**Density of states near the Fermi level and work function computed for films with (0001) faces**

Below are density of states near the Fermi level and work function of 20 films with (0001) faces. All values were calculated with r2SCAN using GPAW. The calculations used structures previously relaxed with PBE.

| crystal | crystal structure | film | DOS within 0.2 eV of the Fermi level (states/eV per atom) | work function (eV) |
|---|---|---|---|---|
| PtRu(0001) | – | 9 Å, Pt at the surface | 0.94 | 5.426 |
| Au(0001) | hcp | 17.1 Å | 0.30 | 5.215 |
| AlCo2Si2(0001) | P-3m1 | 18.5 Å | 0.27 | 5.052 |
| Ru(0001) | hcp | 6.4 Å | 0.90 | 4.945 |
| TiNb(0001) | – | 9 Å, Nb at the surface | 1.86 | 4.833 |
| CuAu2(0001) | P-3m1 | 13.4 Å | 0.28 | 4.801 |
| Ag2Au(0001) | CdI2 type | 14.5 Å | 0.28 | 4.559 |
| Cu2Ag(0001) | – | 7 Å, Cu at the surface | 0.34 | 4.515 |
| Ag(0001) | hcp | 19.1 Å | 0.28 | 4.350 |
| NbSi2(0001) | P6_222 | 4.4 Å | 0.55 | 4.346 |
| Pt2Si3(0001) | P6_3/mmc | 18.1 Å | 0.29 | 4.346 |
| NbGe2(0001) | P6_222 | 9.1 Å | 0.81 | 4.278 |
| TaSi2(0001) | P6_422 | 8.8 Å | 0.70 | 4.205 |
| LiAg2(0001) | P-3m1 | 6.9 Å | 0.30 | 4.117 |
| Sn2Pb3(0001) | – | 15 Å, Sn at the surface | 0.63 | 4.069 |
| Al3In(0001) | P6_3/mmc | 12.8 Å | 0.41 | 4.042 |
| CuS(0001) | P6_3/mmc | 22.0 Å | 0.25 | 3.757 |
| Tl(0001) | hcp | 11.1 Å | 0.43 | 3.478 |
| Zr(0001) | P6/mmm | 14.7 Å | 0.95 | 3.332 |
| La(0001) | – | 9 Å, La at the surface | 1.94 | 3.169 |

PtRu(0001) has the largest work function in the table, 5.426 eV, and La(0001) the smallest, 3.169 eV. Sorting by density of states near the Fermi level gives no recognizable pattern in work function. A pair close in density of states near the Fermi level is PtRu(0001) and Zr(0001) (0.94 states/eV per atom, 0.95 states/eV per atom). Their work functions are 5.426 eV and 3.332 eV.